### Computed values of band gaps for crystals of three elements

The table below lists the band gaps of 11 crystals of three elements, as I calculated them with HSE06@PBE in GPAW. Before the calculations, the crystal structures had been relaxed with PBEsol. The column with the mean atomic mass is taken from the formula, not from the calculations.

```
crystal           mean atomic mass (u)  band gap (eV)
Mg4TeSe3 (P-43m)                    58           2.95
NaTaO3 (Fd-3m)                      50           4.26
Ba3SeO2 (I4/mmm)                    87           2.71
Na3LiF4 (Pm-3m)                     19           8.88
NbNO (C2/m)                         41           3.01
LiGaF4 (P-43m)                      25           7.96
ZnBe3O4 (Pm)                        20           5.70
AlGa3P4 (Cm)                        45           2.21
WMoS6 (P2_1)                        59           1.51
GeCO4 (P2_1)                        25           5.54
Ca2NCl (R-3m)                       32           3.69
```

Crystals with a higher mean atomic mass mostly have a smaller band gap. I note Mg4TeSe3 and AlGa3P4 as one departure from the rule. The mean atomic mass of Mg4TeSe3 (58 u) is higher than that of AlGa3P4 (45 u), and still its band gap, 2.95 eV, is larger than 2.21 eV.